**Computed band gaps for crystals of space group P-43m that contain nitrogen**

We calculate the band gaps of 8 crystals of space group P-43m that contain nitrogen with HSE06@PBE, using GPAW 26.7.0, and collect the values in the table below. Before these calculations, we relax all crystal structures with PBEsol. The mean atomic mass column derives from the formula of each crystal, not from the calculations.

| crystal | mean atomic mass (u) | band gap (eV) |
|---|---|---|
| InB3N4 | 25.41 | 4.69 |
| GaAl3N4 | 25.84 | 4.68 |
| Al3BN4 | 18.47 | 4.67 |
| YAl3N4 | 28.23 | 3.65 |
| Ga3AlN4 | 36.52 | 3.64 |
| B4PN3 | 14.53 | 2.80 |
| Ga3InN4 | 47.50 | 2.13 |
| B4P3N | 18.77 | 1.36 |

- Of all entries, InB3N4 reaches the largest band gap (4.69 eV), while B4P3N shows the smallest (1.36 eV).
- The mean atomic mass does not follow the band gap in any clear way here.
- The 4 crystals that contain aluminium have a mean band gap of 4.16 eV, the others a mean of 2.75 eV.